# Calculated minimum direct gaps for crystals of space group Pmm2 that contain oxygen

The table lists the minimum direct gaps of 9 crystals of space group Pmm2 that contain oxygen, calculated with HSE06 in VASP. Before these calculations, the structures had been relaxed with another method, PBE. The mean atomic mass is not a result of the calculations. It follows directly from the formula.

```
crystal    minimum direct gap (eV)  mean atomic mass (u)
WMoO6                        1.768                  47.0
Ca2ZrTiO6                    4.884                  31.5
Ba2ScTaO6                    2.887                  59.7
Sr2ScTaO6                    3.045                  49.7
ZrHf3O8                      6.098                  62.9
MgZn3O4                      2.833                  35.6
KHf2BiO6                     4.543                  70.1
ZrTiSn2O6                    3.141                  47.3
Mg2ScTaO6                    4.218                  37.1
```

Sorting by mean atomic mass does not bring the minimum direct gap into any recognisable order for this set. Averaged over the 3 crystals that contain zirconium, the minimum direct gap is 4.708 eV, compared with 3.216 eV for the rest. Whether each of these crystals can be made is not shown by calculations of this kind, and a few of them exist only on paper.